The volume per atom, transverse speed of sound, Poisson's ratio and Young's modulus given here for 16 crystals of space group Pm-3m are computed values. They come from PET-OMat-S calculations carried out with UPET.

| crystal | volume per atom (Å³) | transverse speed of sound (km/s) | Poisson's ratio | Young's modulus (GPa) |
|---|---|---|---|---|
| Sr3AsBr3 | 35.624 | 2.244 | 0.2208 | 47 |
| Bi | 35.257 | 1.355 | 0.3211 | 48 |
| HgPb3Te4 | 34.007 | 1.441 | 0.3074 | 44 |
| Pb4TeS3 | 29.386 | 1.798 | 0.2821 | 62 |
| K3SF | 26.456 | 2.626 | 0.2406 | 36 |
| Sc3AlGe | 25.392 | 3.527 | 0.2374 | 94 |
| Sc3AlSi | 24.665 | 3.957 | 0.2290 | 98 |
| Mg8SiGe3 | 21.816 | 3.799 | 0.2095 | 98 |
| Al4SbAs3 | 20.150 | 2.453 | 0.3293 | 75 |
| Sc3AlC | 18.362 | 5.060 | 0.1771 | 190 |
| YAg3B | 18.003 | 1.995 | 0.3558 | 84 |
| Li8TeS3 | 17.250 | 3.418 | 0.1879 | 62 |
| ScHfCo2 | 15.579 | 2.569 | 0.2929 | 155 |
| CdNi3N | 11.429 | 2.717 | 0.3415 | 174 |
| Fe3SnC | 11.182 | 3.625 | 0.2622 | 294 |
| Ni4N | 10.309 | 2.825 | 0.3563 | 173 |

Sorting by transverse speed of sound roughly sorts the crystals by Young's modulus as well. Where the transverse speed of sound is higher, the Young's modulus is usually higher. An example against the trend is K3SF. Its transverse speed of sound of 2.626 km/s exceeds the 1.798 km/s of Pb4TeS3. Its Young's modulus of 36 GPa is nonetheless lower than that of Pb4TeS3, which is 62 GPa. Consider Sc3AlC 5.060 km/s, Sc3AlSi 3.957 km/s, Sc3AlGe 3.527 km/s. Here one element is replaced by the next one down its group, and the transverse speed of sound decreases every time. Of all crystals listed, Sc3AlC has the highest transverse speed of sound (5.060 km/s). Bi has the lowest transverse speed of sound (1.355 km/s). Of the crystals listed, 4 contain scandium. These have a mean transverse speed of sound of 3.778 km/s, compared with 2.525 km/s for the remainder.